### Elastic constant C11, mean nearest-neighbour distance and longitudinal speed of sound of crystals of four elements

We calculated elastic constant C11, mean nearest-neighbour distance and longitudinal speed of sound for 14 crystals of four elements with SevenNet-0, using SevenNet, and put the results in the table below.

\begin{tabular}{lrrrr}
\hline
crystal & structure & C11 (GPa) & mean nearest-neighbour distance (Å) & longitudinal speed of sound (km/s) \\
\hline
Zr4HfP3C2 & R-3m & 256.79 & 2.47 & 6.187 \\
Al2GaInO6 & R3 & 336.56 & 1.92 & 7.426 \\
NbSi2BiO8 & I-4m2 & 305.18 & 1.75 & 6.733 \\
ZrHf2NbO8 & R3m & 354.64 & 2.18 & 6.556 \\
Mg2ZrTiO6 & R3 & 251.09 & 2.01 & 7.466 \\
LiTi2InO6 & R3 & 228.92 & 1.93 & 6.466 \\
Au2HgSiTe4 & I-42m & 50.52 & 2.68 & 2.647 \\
HfTaVN3 & P-6 & 280.35 & 2.12 & 5.383 \\
ScGaAu2O4 & P-3m1 & 186.59 & 2.07 & 4.678 \\
Zr3Ni2RuSi3 & P3m1 & 160.01 & 2.50 & 5.252 \\
GaInCu2O4 & P-3m1 & 165.82 & 1.92 & 5.432 \\
TiNbAlMo & F-43m & 167.48 & 2.77 & 5.135 \\
Mg2Cd2TeSe3 & P3m1 & 60.00 & 2.65 & 3.673 \\
BaAuSi2Ge & I4mm & 86.29 & 2.73 & 3.335 \\
\hline
\end{tabular}

Longitudinal speed of sound and mean nearest-neighbour distance mostly pull in opposite directions in this table. One exception is Zr4HfP3C2 against ScGaAu2O4: Zr4HfP3C2 has the higher longitudinal speed of sound (6.187 km/s versus 4.678 km/s), but its mean nearest-neighbour distance is larger, 2.47 Å versus 2.07 Å. The range of mean nearest-neighbour distance runs from 1.75 Å for NbSi2BiO8 up to 2.77 Å for TiNbAlMo.